**A table of densities of states near the Fermi level for crystals of space group Pmm2**

The values in the table below are the densities of states near the Fermi level of 10 crystals of space group Pmm2, calculated with r2SCAN using VASP. Before these calculations, the structures were relaxed with PBEsol. Unlike the other columns, the mean atomic mass was not calculated but simply taken from the formula.

| crystal | mean atomic mass (u) | DOS within 0.2 eV of the Fermi level (states/eV per atom) |
|---|---|---|
| GaAu6Sb | 171.7 | 0.293 |
| CdHg3TeS3 | 117.2 | 0.336 |
| AgAsPI | 85.2 | 0.350 |
| Cu4Ag3Rh | 85.1 | 0.439 |
| GaCu6Pb | 82.3 | 0.282 |
| TiTaSi2 | 71.2 | 0.486 |
| Sr2Cu2SiGe | 67.2 | 0.543 |
| Ti2WMoSi4 | 61.0 | 0.381 |
| Ti3TaSi3Ge | 60.2 | 0.533 |
| ScTiGa2 | 58.1 | 0.997 |

Of all the crystals in the table, ScTiGa2 has the highest density of states near the Fermi level, at 0.997 states/eV per atom, while GaCu6Pb has the lowest, at 0.282 states/eV per atom. The mean atomic mass tends to move opposite to the density of states near the Fermi level, in the sense that crystals whose density of states near the Fermi level is higher mostly have a lower mean atomic mass. An example that does not follow the pattern is CdHg3TeS3, whose density of states near the Fermi level of 0.336 states/eV per atom exceeds the 0.282 states/eV per atom of GaCu6Pb, while the mean atomic mass of CdHg3TeS3 (117.2 u) is higher than that of GaCu6Pb (82.3 u). Averaged over the 4 crystals that contain titanium, the density of states near the Fermi level is 0.599 states/eV per atom, compared with 0.374 states/eV per atom for the rest.